# Elastic constant C44, formation energy, transverse speed of sound and minimum optical phonon frequency for crystals of space group R-3m that contain copper

For 17 crystals of space group R-3m that contain copper I ran PET-OMat-S calculations in UPET. The table shows the resulting elastic constant C44, formation energy, transverse speed of sound and minimum optical phonon frequency.

| crystal | C44 (GPa) | formation energy (eV/atom) | transverse speed of sound (km/s) | min. optical phonon at Γ (cm⁻¹) |
|---|---|---|---|---|
| Ac4CuHgGe2 | 16.8 | -0.4380 | 1.34 | 37.8 |
| InCuTe2 | 29.1 | -0.1308 | 1.62 | 44.0 |
| Cu2PI | 14.2 | 0.1378 | 1.75 | -35.3 |
| Al2Cu5Ag | 31.4 | -0.1190 | 2.02 | 61.1 |
| CuPTe2 | 37.4 | 0.1457 | 2.12 | -44.0 |
| Ta7Cu6 | 66.7 | 0.0222 | 2.23 | 67.3 |
| Zr2FeCu3 | 56.1 | -0.0912 | 2.31 | 88.0 |
| Nb2Cu3Ag | 61.2 | 0.2393 | 2.43 | 80.2 |
| CoCu4 | 47.1 | 0.0599 | 2.51 | 67.9 |
| AlCoCu2 | 47.5 | 0.0585 | 2.56 | 88.2 |
| Cu3Rh | 55.0 | 0.0347 | 2.61 | 77.9 |
| Cu3Ru | 58.9 | 0.1553 | 2.67 | 80.2 |
| Ni2Cu2Ir | 75.5 | 0.0396 | 2.72 | 70.7 |
| AlNi2Cu2 | 58.1 | -0.1428 | 2.73 | 81.7 |
| CoNi2Cu2 | 60.4 | 0.0109 | 2.87 | 77.9 |
| Co2NiCu | 67.5 | 0.0733 | 2.99 | 94.5 |
| NiCuRu2 | 91.1 | 0.2308 | 3.13 | 84.7 |

- The transverse speed of sound ranges from 1.34 km/s for Ac4CuHgGe2 up to 3.13 km/s for NiCuRu2.
- In general, the transverse speed of sound and the elastic constant C44 go up together here. Where the transverse speed of sound is higher, the elastic constant C44 tends to be higher too.
- One case that doesn't fit is Cu3Rh compared with Ta7Cu6. The transverse speed of sound of Cu3Rh is 2.61 km/s and that of Ta7Cu6 is 2.23 km/s, but the elastic constant C44 of Cu3Rh (55.0 GPa) is lower than the 66.7 GPa of Ta7Cu6.
- The 5 crystals that contain nickel have a mean transverse speed of sound of 2.89 km/s, the others one of 2.18 km/s.

In the table I list imaginary frequencies as negative numbers, so any negative entry means the structure is not stable in this form.